**Point defects in crystals that contain palladium, with calculated defect formation energy and density of states near the Fermi level**

Listed below are 9 point defects in crystals that contain palladium with their defect formation energy and density of states near the Fermi level, as calculated with PBEsol in VASP.

| crystal | crystal structure | defect | defect formation energy (eV) | DOS within 0.4 eV of the Fermi level (states/eV per atom) |
|---|---|---|---|---|
| Au3Pd | I4/mmm | O interstitial, cell of 33 atoms | 2.090 | 0.363 |
| PdTe2 | CdI2 type | Te vacancy, cell of 26 atoms | 1.757 | 0.497 |
| HfNi2PdGe2 | P4mm | Ni-on-Ge antisite (next to 4 Hf, 4 Ni and 1 Pd), cell of 24 atoms | 0.671 | 0.778 |
| NiPd | C2/m | Pd-on-Ni antisite (next to 5 Ni and 7 Pd), cell of 24 atoms | -0.008 | 1.444 |
| LiPd2Sn | Heusler | Pd vacancy, cell of 31 atoms | 0.940 | 0.379 |
| Ni2Pd3PtSi3 | Amm2 | Ni vacancy, cell of 35 atoms | 1.420 | 0.247 |
| Pd3Ru | P6_3/mmc | B interstitial, cell of 25 atoms | -0.547 | 1.393 |
| NiPdSiGe | Pm | Ni vacancy (site 2 of 2), cell of 31 atoms | 1.479 | 0.290 |
| Fe6PdPt | P4/mmm | Pd-on-Fe antisite (site 2 of 2), cell of 32 atoms | -0.239 | 1.112 |

The crystals with the higher density of states near the Fermi level generally had the lower defect formation energy. An exception was the O interstitial in Au3Pd: its density of states near the Fermi level of 0.363 states/eV per atom was higher than the 0.247 states/eV per atom of the Ni vacancy in Ni2Pd3PtSi3, yet its defect formation energy, 2.090 eV, was higher than that of the Ni vacancy in Ni2Pd3PtSi3, 1.420 eV. The density of states near the Fermi level ranged from 0.247 states/eV per atom for the Ni vacancy in Ni2Pd3PtSi3 to 1.444 states/eV per atom for the Pd-on-Ni antisite in NiPd. The energies listed were for neutral defects, where atoms were exchanged with the pure elements.